Calculations with PBE in VASP gave the density, formation energy and mean nearest-neighbour distance of the 14 crystals of space group P-6 that contain nitrogen listed here. The column for mean atomic mass was derived from the chemical formula, not calculated.

```
crystal       density (g/cm³)  formation energy (eV/atom)  mean nearest-neighbour distance (Å)  mean atomic mass (u)
Ta2MoN3                12.164                      -0.810                                 2.08                  83.3
Ta2CrN3                11.683                      -0.778                                 2.06                  76.0
WMoN2                  11.594                      -0.123                                 2.04                  77.0
ZrTa2Nb2MoN6            9.624                      -1.083                                 2.09                  68.2
Hf3Ta2WN6              13.545                      -1.201                                 2.14                  97.1
Ta2Nb2VMoN6             9.639                      -0.909                                 2.07                  64.9
TiTaN2                  9.667                      -1.322                                 2.07                  64.2
Ta2WN3                 14.295                      -0.748                                 2.08                  98.0
TiTa2Nb2MoN6            9.487                      -1.066                                 2.07                  64.6
TaAlN2                  9.033                      -0.753                                 2.03                  59.0
HfCrN2                  9.765                      -0.992                                 1.98                  64.6
Ta3NbV2N6              10.464                      -1.089                                 2.06                  68.5
TiWN2                  10.127                      -0.990                                 2.03                  64.9
HfTaN2                 13.317                      -1.318                                 2.15                  96.9
```

Of all entries, the density of Ta2WN3 was highest (14.295 g/cm³), and that of TaAlN2 was lowest (9.033 g/cm³). As a tendency, the mean atomic mass was higher for crystals with a higher density.

One exception was HfCrN2: its density was higher than that of ZrTa2Nb2MoN6 (9.765 g/cm³ against 9.624 g/cm³), yet its mean atomic mass was lower (64.6 u against 68.2 u). To convert to g/cm³, the ratio of mean atomic mass (u) to volume per atom (Å³) was multiplied by 1.6605. This ratio defines the density. The mean density was 12.390 g/cm³ for the 4 crystals that contain tungsten, and 10.484 g/cm³ for the rest.